Listed below are 8 crystals of space group P4/mmm with their Fermi velocity, formation energy and density of states near the Fermi level. All values were computed with RPBE using the unnamed code.

```json
[
  {"crystal": "TiAlRh2", "mean Fermi velocity (×10⁵ m/s)": 2.861, "formation energy (eV/atom)": -0.92, "DOS within 0.2 eV of the Fermi level (states/eV per atom)": 0.85},
  {"crystal": "TiAlIr2", "mean Fermi velocity (×10⁵ m/s)": 4.969, "formation energy (eV/atom)": -0.89, "DOS within 0.2 eV of the Fermi level (states/eV per atom)": 0.40},
  {"crystal": "Al2NiRu", "mean Fermi velocity (×10⁵ m/s)": 5.186, "formation energy (eV/atom)": -0.68, "DOS within 0.2 eV of the Fermi level (states/eV per atom)": 0.36},
  {"crystal": "Ti2NiRu", "mean Fermi velocity (×10⁵ m/s)": 2.808, "formation energy (eV/atom)": -0.53, "DOS within 0.2 eV of the Fermi level (states/eV per atom)": 1.06},
  {"crystal": "TiAlCo2", "mean Fermi velocity (×10⁵ m/s)": 3.401, "formation energy (eV/atom)": -0.52, "DOS within 0.2 eV of the Fermi level (states/eV per atom)": 0.44},
  {"crystal": "TiAlCu2", "mean Fermi velocity (×10⁵ m/s)": 3.270, "formation energy (eV/atom)": -0.18, "DOS within 0.2 eV of the Fermi level (states/eV per atom)": 0.90},
  {"crystal": "NiPt2Ru", "mean Fermi velocity (×10⁵ m/s)": 2.511, "formation energy (eV/atom)": 0.11, "DOS within 0.2 eV of the Fermi level (states/eV per atom)": 1.42},
  {"crystal": "NiAg2Ru", "mean Fermi velocity (×10⁵ m/s)": 2.866, "formation energy (eV/atom)": 0.48, "DOS within 0.2 eV of the Fermi level (states/eV per atom)": 1.07}
]
```

Crystals with a higher formation energy tend to have a higher density of states near the Fermi level. An exception is Al2NiRu: its formation energy is higher than that of TiAlRh2 (−0.68 eV/atom against −0.92 eV/atom), yet its density of states near the Fermi level is lower (0.36 states/eV per atom against 0.85 states/eV per atom). Of the crystals listed, NiAg2Ru has the highest formation energy (0.48 eV/atom) and TiAlRh2 the lowest (−0.92 eV/atom). The 5 crystals that contain aluminium have a mean formation energy of −0.64 eV/atom, the remaining ones 0.02 eV/atom. Down the group, the formation energy does not change monotonically: TiAlCo2 −0.52 eV/atom, TiAlRh2 −0.92 eV/atom, TiAlIr2 −0.89 eV/atom.